For 14 crystals of two elements, the band gaps were calculated with r2SCAN+rVV10 using the unnamed plane-wave code, and the results are collected below. The mean atomic mass is not a calculated result but follows from the chemical formula.

```
crystal               band gap (eV)  mean atomic mass (u)
CrB2 (AlB2 type)               0.00                 24.54
SnSe2 (2H-MoS2 type)           0.00                 92.22
TiBr3 (P-1)                    0.46                 71.89
BP (zinc blende)               1.38                 20.89
GaSe (R3m)                     1.43                 74.35
WO3 (P2_1/c)                   2.11                 57.96
MnF2 (CdI2 type)               2.22                 30.98
SnO2 (I4_1/amd)                2.36                 50.24
K2Te (antifluorite)            2.54                 68.60
PbI2 (P6_3mc)                  2.60                153.67
Ta2O5 (Pbam)                   2.68                 63.13
SrO2 (Pnma)                    3.04                 39.87
As2O3 (P2_1/c)                 3.78                 39.57
BN (Fmm2)                      3.89                 12.41
```

No clear trend connects band gap with mean atomic mass in this set. For the 5 crystals that contain oxygen, the mean band gap comes to 2.79 eV. The other crystals average 1.61 eV.